### Selenium-doped crystals that contain oxygen: substitution energy, gap between filled and empty levels, change in volume per atom and distance to the site's neighbours

Here we look at 16 selenium-doped crystals that contain oxygen. For each of them the table gives the substitution energy, gap between filled and empty levels, change in volume per atom and distance to the site's neighbours, calculated with PBEsol in the unnamed code.

| crystal | crystal structure | defect | substitution energy (eV) | gap between filled and empty levels (eV) | change in volume (%) | mean distance to neighbours (Å) |
|---|---|---|---|---|---|---|
| Ba2LaTaO6 | R-3 | Se-doped, cell of 30 atoms | 3.453 | 2.47 | 4.3 | 2.677 |
| PbO2 | Pa-3 | Se-doped, cell of 24 atoms | 2.754 | 0.00 | 5.1 | 2.617 |
| Sc2O3 | C2/m | Se-doped, cell of 45 atoms | 5.496 | 2.49 | 3.2 | 2.502 |
| KNbO3 | P4mm | Se-doped, cell of 40 atoms | 5.304 | 0.68 | 4.2 | 2.412 |
| Sr2TiO4 | I4/mmm | Se-doped, cell of 35 atoms | 6.076 | 1.52 | 6.4 | 2.389 |
| SrSiO3 | cubic perovskite | Se-doped, cell of 40 atoms | 7.285 | 2.10 | 10.4 | 2.331 |
| Ca2SiO4 | I4/mmm | Se-doped, cell of 35 atoms | 7.502 | 3.84 | 8.4 | 2.309 |
| MgWO4 | P2/c | Se-doped, cell of 24 atoms | 5.222 | 1.89 | 11.4 | 2.300 |
| ScVO4 | I4_1/amd | Se-doped, cell of 36 atoms | 4.737 | 1.70 | 4.1 | 2.189 |
| Na3InP2O8 | C2/m | Se-doped, cell of 42 atoms | 4.035 | 2.96 | 4.5 | 2.187 |
| PbTiO3 | P4mm | Se-doped, cell of 40 atoms | 7.707 | 2.03 | 3.8 | 2.006 |
| GeO2 | P4_2/mnm | Se-doped, cell of 48 atoms | 4.413 | 1.59 | 1.6 | 1.995 |
| SbO2 | C2/c | Se-doped, cell of 36 atoms | 3.671 | 0.00 | 1.2 | 1.896 |
| SiO2 | C2/c | Se-doped, cell of 24 atoms | 8.137 | 3.75 | 3.0 | 1.827 |
| K2BrClO6 | R3m | Se-doped, cell of 40 atoms | −1.327 | 0.16 | −0.3 | 1.677 |
| KClO3 | P2_1/m | Se-doped, cell of 40 atoms | −1.094 | 0.73 | 1.1 | 1.668 |

If we compare the distance to the site's neighbours with the change in volume per atom, we see a general tendency for a larger distance to the site's neighbours to come with a larger change in volume per atom. The tendency is not without exceptions. Compare Se-doped Ba2LaTaO6 with Se-doped MgWO4: the distance to the site's neighbours of Se-doped Ba2LaTaO6, 2.677 Å, is larger than the 2.300 Å of Se-doped MgWO4, and yet the change in volume per atom of Se-doped Ba2LaTaO6, 4.3 %, is smaller than that of Se-doped MgWO4, 11.4 %. Se-doped Sc2O3 and Se-doped Na3InP2O8 also go against the tendency. Se-doped Sc2O3 has the larger distance to the site's neighbours of the two, 2.502 Å compared with 2.187 Å, but its change in volume per atom of 3.2 % is smaller than the 4.5 % of Se-doped Na3InP2O8. The mean distance to the site's neighbours is 1.919 Å for the 3 crystals that contain potassium, and 2.248 Å for those that do not. Among the crystals in the table, Se-doped Ba2LaTaO6 has the largest distance to the site's neighbours (2.677 Å), and Se-doped KClO3 has the smallest distance to the site's neighbours (1.668 Å).